**Elastic constant C13, minimum optical phonon frequency and maximum zone-centre phonon frequency without LO shift of crystals that contain calcium**

Calculations with PET-MAD-S 1.6+D3(BJ) in UPET gave the elastic constant C13, minimum optical phonon frequency and maximum zone-centre phonon frequency without LO shift of 11 crystals that contain calcium, which are collected in the table.

```
crystal            C13 (GPa)  min. optical phonon at Γ (cm⁻¹)  max. phonon at Γ, no LO shift (cm⁻¹)
CaIn2Se4 (I-4)         20.78                             72.1                                230.49
SrCaI2F2 (R-3m)         9.55                             17.6                                267.95
CaPbF4 (R-3m)          60.25                             86.9                                327.74
SrCa2AsN (P4/mmm)      18.44                             58.9                                357.31
Ca4CI4 (I4/mmm)        29.70                             61.9                                360.09
Ca4CBr4 (I4/mmm)       36.36                             61.9                                372.37
Sr2CaF6 (P-3m1)        56.49                             82.7                                378.02
CaMoN2 (P6_3/mmc)      87.14                            118.1                                747.53
CaAlBiO (P6_3mc)       30.05                             46.4                                752.86
CaAlAsO (P6_3mc)       43.91                             84.3                                808.35
Ca2H2BrCl (P4mm)       27.01                            107.9                               1039.12
```

- The elastic constant C13 ranges from 9.55 GPa for SrCaI2F2 to 87.14 GPa for CaMoN2.
- In general, the minimum optical phonon frequency is higher where the elastic constant C13 is higher.
- Compared with Ca2H2BrCl, Ca4CBr4 has a higher elastic constant C13, 36.36 GPa against 27.01 GPa. Its minimum optical phonon frequency, however, is lower: 61.9 cm⁻¹ against 107.9 cm⁻¹.

Calculations of this kind do not show whether all of these crystals can be made, and some of them exist only on paper.